For 9 crystals of space group R3m that contain silver, the density, volume per atom and density of states near the Fermi level were calculated with PBE in Quantum ESPRESSO, and the results are collected in the following table.

| crystal | density (g/cm³) | volume per atom (Å³) | DOS within 0.2 eV of the Fermi level (states/eV per atom) |
|---|---|---|---|
| Cu3AgPt | 11.7 | 13.999 | 0.338 |
| Al2Cu2Ag | 6.6 | 14.639 | 0.294 |
| AgPtRu3 | 13.5 | 14.902 | 1.124 |
| Ti2Cu2Ag | 7.2 | 15.289 | 1.056 |
| Al3CuAg | 5.3 | 15.731 | 0.302 |
| GaCu3Ag3Sb | 8.8 | 16.702 | 0.261 |
| TiAl2Ag | 5.2 | 16.812 | 0.684 |
| Li2Ag | 3.8 | 17.588 | 0.365 |
| AlAgSeO | 4.9 | 19.321 | 0.289 |

As a rule, though not without exceptions, the crystals with the higher densities are those with the smaller volumes per atom. Comparison of GaCu3Ag3Sb with Al2Cu2Ag shows a departure from this pattern. The density of GaCu3Ag3Sb is higher (8.8 g/cm³ compared with 6.6 g/cm³), whereas its volume per atom is larger (16.702 Å³ compared with 14.639 Å³). GaCu3Ag3Sb is the denser of the two even though its volume per atom is larger. The reason lies entirely in the atomic masses: the mean atomic mass of GaCu3Ag3Sb is 88.2 u, against 57.8 u for Al2Cu2Ag. A mean volume per atom of 15.272 Å³ is obtained for the 5 crystals that contain copper, as compared with 17.156 Å³ for the others. Of all entries, the volume per atom of AlAgSeO is the largest, with 19.321 Å³. The volume per atom of Cu3AgPt is the smallest, with 13.999 Å³.